**Crystals of four elements: densities of states near the Fermi level**

Calculated densities of states near the Fermi level are given for 7 crystals of four elements, using TPSS as implemented in VASP. Crystal structures were relaxed beforehand with PBE. No calculation enters the mean atomic mass, which is fixed by the formula.

```
crystal            mean atomic mass (u)  DOS within 0.2 eV of the Fermi level (states/eV per atom)
ZrHfIrP (Pm)                        123                                                       0.65
HfTi2NbSi4 (Pmm2)                    60                                                       0.58
TiNb2CN2 (I4mm)                      46                                                       0.41
Hf2Ti2NbN5 (R3m)                     62                                                       0.36
CoNi2PtSi4 (Pm)                      60                                                       0.28
NiPd2PtSi4 (Pm)                      72                                                       0.28
GaInSbP (R3m)                        84                                                       0.14
```

With 0.65 states/eV per atom, the density of states near the Fermi level of ZrHfIrP is the highest in the set. At the other end, GaInSbP has 0.14 states/eV per atom. No clear relation between mean atomic mass and density of states near the Fermi level is apparent in this table. The 3 crystals that contain hafnium have a mean density of states near the Fermi level of 0.53 states/eV per atom, the others 0.28 states/eV per atom.